Calculated lattice parameter b, formation energy and mean nearest-neighbour distance, crystals of space group P2_12_12_1

Calculations with MACE-MPA-0 in MACE gave the lattice parameter b, formation energy and mean nearest-neighbour distance of 7 crystals of space group P2_12_12_1, which are listed in the table. Mean atomic masses were taken from the formulas, not from the calculations.

```
crystal  mean atomic mass (u)   b (Å)  formation energy (eV/atom)  mean nearest-neighbour distance (Å)
BaSiO3                     43  5.6729                      -3.127                               1.8381
BaGeO3                     52  5.7815                      -2.436                               1.9453
AlH3O3                     11  5.1856                      -1.911                               1.1276
TeO2                       53  5.1487                      -1.216                               1.9002
LuAgSe2                   110  6.7610                      -1.198                               2.7291
AlH3S3                     18  6.5241                      -0.465                               1.5394
AlH3Se3                    38  7.0279                      -0.255                               1.6664
```

The mean nearest-neighbour distance was largest for LuAgSe2 and smallest for AlH3O3, with values of 2.7291 Å and 1.1276 Å. Where the mean nearest-neighbour distance was larger, the mean atomic mass was mostly higher too. An example that did not follow was BaGeO3 against TeO2. The mean nearest-neighbour distance was 1.9453 Å for BaGeO3 and 1.9002 Å for TeO2, yet the mean atomic mass of BaGeO3 (52 u) was lower than that of TeO2 (53 u).